### Lattice parameter b, lattice parameter a, shear modulus and density of crystals of space group P2

Here we look at 10 crystals of space group P2. The table shows their lattice parameter b, lattice parameter a, shear modulus and density. We calculated these values with SevenNet-l3i5+D3(BJ), using SevenNet.

\begin{tabular}{lrrrr}
\hline
crystal & b (Å) & a (Å) & shear modulus (GPa) & density (g/cm³) \\
\hline
ScTa2AlO8 & 5.6082 & 4.670 & 78.0 & 7.09 \\
HfTiF8 & 6.1787 & 4.945 & 9.2 & 4.30 \\
YScTa2O8 & 5.6972 & 4.983 & 52.5 & 7.01 \\
LaYTa2O8 & 5.6019 & 5.224 & 63.4 & 7.58 \\
ScVCl8 & 6.9834 & 5.997 & 5.2 & 2.58 \\
ScNbCl8 & 7.2220 & 6.163 & 6.7 & 2.63 \\
ScTaCl8 & 7.2300 & 6.163 & 7.0 & 3.18 \\
HfTiBr8 & 7.6747 & 6.416 & 5.6 & 4.68 \\
YTaBr4Cl4 & 7.6980 & 6.416 & 5.0 & 3.94 \\
YTaBr8 & 7.7894 & 6.578 & 5.4 & 4.65 \\
\hline
\end{tabular}

There is a tendency in the table. Crystals with a higher shear modulus generally show a smaller lattice parameter b. It holds for most crystals, but not necessarily for all. Not every crystal follows this trend. Compare ScTaCl8 with ScVCl8. ScTaCl8 has the higher shear modulus of the two, 7.0 GPa against 5.2 GPa. Yet its lattice parameter b is larger, 7.2300 Å against 6.9834 Å. Some crystals contain oxygen. There are 3 of them. On average, their shear modulus is 64.6 GPa. For the others, the average is 6.3 GPa.